The table below gives calculated values of the surface energy and mean nearest-neighbour distance for 15 films with (001) faces. All calculations used r2SCAN as implemented in the unnamed plane-wave code.

```
crystal,crystal structure,film,surface energy (J/m²),mean nearest-neighbour distance (Å)
BaMoO4(001),I4_1/a,9.5 Å,0.44,1.93
Sr2NF(001),Fd-3m,10.6 Å,0.54,2.54
Nb2Mo3(001),C2/m,13.7 Å,3.01,2.66
Cu2AgSn(001),Cmcm,8.8 Å,0.86,2.68
InSb(001),Pa-3,11.9 Å,0.36,2.80
BaSi2(001),P4_332,8.3 Å,0.77,2.66
CaBr2(001),rutile,6.6 Å,0.40,2.80
SrSi2(001),P4_332,9.7 Å,0.94,2.64
BaTiS4(001),C2/c,5.6 Å,0.23,2.31
Hf3CN2(001),Immm,9.6 Å,2.75,2.21
Pd(001),fcc,17.6 Å,1.75,2.75
Ba2MoO4(001),I4/mmm,13.5 Å,0.50,2.24
AlAs(001),rock salt,13.1 Å,0.48,2.58
ZrN(001),rock salt,13.7 Å,1.55,2.24
GeO2(001),rutile,7.3 Å,2.43,1.82
```

For Hf3CN2(001) and ZrN(001), the mean nearest-neighbour distance is nearly identical (2.21 Å, 2.24 Å), while the surface energy differs clearly (2.75 J/m², 1.55 J/m²). In the present data, mean nearest-neighbour distance and surface energy vary largely independently of each other.